**Calculated values: effective hole mass, formation energy, minimum direct gap and mean nearest-neighbour distance of crystals of four elements**

All values in the table were calculated with PBEsol in VASP 6.6.1 and give the effective hole mass, formation energy, minimum direct gap and mean nearest-neighbour distance of 11 crystals of four elements.

```
crystal      structure  hole mass (mₑ)  formation energy (eV/atom)  minimum direct gap (eV)  mean nearest-neighbour distance (Å)
Al2GaIn2N5          C2           0.468                       −0.71                     1.44                                1.951
Al2GeSnO6           R3           1.553                       −2.16                     1.91                                1.939
CaCdSn2P4          I-4           0.273                       −0.24                     0.76                                2.553
Y3Ta2Al3O14         C2           2.295                       −3.16                     3.59                                1.858
K2LiSbI6         Fm-3m           0.729                       −1.09                     2.12                                3.141
CaMg2BiAs         P3m1           0.175                       −0.72                     0.55                                2.816
Al3Ga2As4P         R3m           0.185                       −0.41                     1.17                                2.427
NaZnHBr2          Pmmm           0.793                       −0.82                     2.35                                2.401
MgZn2CdO4         Ima2           0.553                       −1.63                     0.88                                1.978
Na2CaSiO4        I-42m           3.691                       −2.49                     4.43                                1.893
YAlGaN3           C2/m           0.654                       −1.01                     2.15                                2.072
```

In the table, the largest minimum direct gap belongs to Na2CaSiO4 (4.43 eV) and the smallest minimum direct gap to CaMg2BiAs (0.55 eV). Where the minimum direct gap is larger, the effective hole mass is mostly larger as well. YAlGaN3 runs against this tendency: its minimum direct gap is larger than that of Al2GeSnO6 (2.15 eV vs. 1.91 eV), but its effective hole mass is smaller (0.654 mₑ vs. 1.553 mₑ). The mean minimum direct gap is 2.70 eV for the 4 crystals that contain oxygen and 1.51 eV for the others.